Crystals that contain silicon and their volume per atom and density

Below are 15 crystals that contain silicon. Their volume per atom and density were calculated with LDA. The program was CP2K 2026.2. Unlike the other values, the mean atomic mass is fixed by the formula.

\begin{tabular}{lrrrr}
\hline
crystal & structure & mean atomic mass (u) & volume per atom (Å³) & density (g/cm³) \\
\hline
SiGe6Sn3 & R3m & 82.0 & 24.851 & 5.48 \\
Si5Sn2Pb & P-42m & 73.1 & 24.498 & 4.96 \\
Si3Sn2 & C2/m & 64.3 & 24.215 & 4.41 \\
Si7Ge5 & P3m1 & 46.6 & 20.418 & 3.79 \\
Si3Ge2SnC2 & Pm & 46.5 & 15.069 & 5.13 \\
V3Si & Pm-3n & 45.2 & 12.238 & 6.14 \\
Si2GeSn3N8 & Cm & 42.6 & 10.665 & 6.64 \\
MgCdSi2P4 & I-4 & 39.6 & 20.447 & 3.22 \\
Si3GeSnC3 & Pmm2 & 39.0 & 13.417 & 4.82 \\
Co2NiSi6 & I4/mmm & 38.3 & 12.288 & 5.18 \\
CoNiSi4 & C2/m & 38.3 & 12.323 & 5.16 \\
SiS2 & CdI2 type & 30.7 & 17.249 & 2.96 \\
Ni2SiO4 & spinel & 29.9 & 8.896 & 5.59 \\
Si4GeC3 & P-43m & 27.6 & 12.262 & 3.74 \\
Sc2TiSiO7 & Cm & 25.3 & 11.817 & 3.55 \\
\hline
\end{tabular}

The largest volume per atom in the table belongs to SiGe6Sn3, at 24.851 Å³. The smallest belongs to Ni2SiO4, at 8.896 Å³. Crystals with a higher mean atomic mass mostly have a larger volume per atom as well. An exception is V3Si. Its mean atomic mass of 45.2 u is higher than the 30.7 u of SiS2. Its volume per atom of 12.238 Å³ is smaller than the 17.249 Å³ of SiS2. MgCdSi2P4 (39.6 u) and Si3GeSnC3 (39.0 u) are close in mean atomic mass. In volume per atom they are far apart, at 20.447 Å³ and 13.417 Å³.